Each row is one of 13 crystals of two elements, and the columns give its volume per atom and Fermi velocity as calculated with MS-PBEl using VASP.

| crystal | volume per atom (Å³) | mean Fermi velocity (×10⁵ m/s) |
|---|---|---|
| MnSi (CsCl type) | 10.6 | 4.02 |
| InAg3 (I4/mmm) | 18.2 | 13.01 |
| BAs (NiAs type) | 12.3 | 11.70 |
| CrB2 (P6/mmm) | 7.9 | 3.42 |
| NbAu2 (P6/mmm) | 16.9 | 6.65 |
| AgAu3 (Pmm2) | 17.0 | 11.29 |
| Ni3Si (Cu3Au type) | 10.4 | 1.62 |
| V2Ga (I4/mmm) | 13.8 | 2.67 |
| Ni3Ge (Cu3Au type) | 11.0 | 1.57 |
| NbS (NiAs type) | 15.5 | 5.52 |
| CuAu3 (Pmm2) | 15.9 | 10.55 |
| AlCu (P4/mmm) | 13.1 | 9.46 |
| TaW (Cmmm) | 16.6 | 6.73 |

- Crystals with a higher Fermi velocity mostly have a larger volume per atom as well.
- NbAu2 and BAs break the rule: BAs has a higher Fermi velocity (11.70 ×10⁵ m/s against 6.65 ×10⁵ m/s) and still a smaller volume per atom (12.3 Å³ against 16.9 Å³).
- The 3 crystals that contain gold have a mean Fermi velocity of 9.50 ×10⁵ m/s, the others one of 5.97 ×10⁵ m/s.
- Start with the extremes: the Fermi velocity is highest for InAg3, at 13.01 ×10⁵ m/s, and lowest for Ni3Ge, at 1.57 ×10⁵ m/s.